This table contains calculated values of the surface energy and work function for 17 films with (11-20) faces that contain indium. The calculations were made with PBEsol in GPAW.

| crystal | crystal structure | film | surface energy (J/m²) | work function (eV) |
|---|---|---|---|---|
| In2SbN(11-20) | R3m | 7.8 Å | 0.26 | 4.232 |
| InBP2(11-20) | P3m1 | 5.4 Å | 0.36 | 5.008 |
| In3Sb2As(11-20) | P-3m1 | 4.1 Å | 0.39 | 4.263 |
| In2Bi(11-20) | P6_3/mmc | 10.8 Å | 0.42 | 4.074 |
| GaInSb2(11-20) | R3m | 6.7 Å | 0.50 | 4.616 |
| InAu2SnBi2(11-20) | R3m | 7.1 Å | 0.53 | 4.297 |
| InCuAgSn(11-20) | P3m1 | 8.5 Å | 0.54 | 4.301 |
| AlInTeC(11-20) | R3m | 5.3 Å | 0.62 | 4.325 |
| Li5In4(11-20) | P-3m1 | 9.4 Å | 0.70 | 3.910 |
| InPdSn2(11-20) | P-3m1 | 8.9 Å | 0.71 | 4.434 |
| InCuO2(11-20) | P3m1 | 5.1 Å | 0.77 | 4.766 |
| CaIn2(11-20) | P6_3/mmc | 4.9 Å | 0.87 | 3.754 |
| InAuPdSn(11-20) | P3m1 | 4.2 Å | 0.94 | 4.342 |
| In3Pd2(11-20) | P-3m1 | 9.1 Å | 1.00 | 4.451 |
| In3NiPd(11-20) | P3m1 | 4.4 Å | 1.05 | 4.429 |
| Ti2InC(11-20) | P6_3/mmc | 6.2 Å | 2.42 | 3.561 |
| ScAlInN3(11-20) | P3m1 | 4.7 Å | 2.50 | 4.381 |

The surface energy and the work function do not appear to be related in any clear way here. The largest work function in the table is found for InBP2(11-20) (5.008 eV), the smallest for Ti2InC(11-20) (3.561 eV).